## Crystals of three elements: volume per atom, shear modulus, formation energy and density

This table holds calculated volume per atom, shear modulus, formation energy and density for 14 crystals of three elements. The method is PET-OMAD-S, and the program is UPET 0.3.1.

```
crystal   structure  volume per atom (Å³)  shear modulus (GPa)  formation energy (eV/atom)  density (g/cm³)
Cd3Te2Se       P3m1                32.144                 14.2                       −0.43            5.781
Cd2TeSe       I-42d                31.050                 13.4                       −0.46            5.768
Ba2GeSn5       Amm2                29.738                 17.1                       −0.49            6.567
Ca3TlN        Pm-3m                23.179                 30.0                       −0.73            4.852
Al2SbP         R-3m                19.150                 34.9                       −0.17            4.481
ZnAl2Pt       P-3m1                17.494                 17.4                       −0.43            7.461
Ta4Si3Ge       Pmmm                15.662                 68.3                       −0.25           11.672
LuH2Cl       P6/mmm                14.774                 25.6                       −0.96            5.969
AlCu2Ag2       I4mm                14.108                 30.0                       −0.05            8.706
VWSi2          Pmm2                13.743                 60.0                       −0.25            8.789
HfGeN2       P4/mmm                11.455                 97.4                       −0.72           10.116
ZrTa5C6        P2/m                11.181                157.8                       −0.76           13.219
Hf2MoN3       P-3m1                10.901                 90.6                       −1.39           12.566
ScTaB4         Pmmm                 9.212                215.4                       −0.92            8.086
```

The shear modulus ranges from 13.4 GPa for Cd2TeSe up to 215.4 GPa for ScTaB4. Crystals with a larger volume per atom mostly have a lower shear modulus. Al2SbP and LuH2Cl go against this. Al2SbP has the larger volume per atom, 19.150 Å³ to 14.774 Å³, while its shear modulus of 34.9 GPa is higher than the 25.6 GPa of LuH2Cl. The 3 crystals that contain tantalum have a mean shear modulus of 147.2 GPa. The others average 39.1 GPa.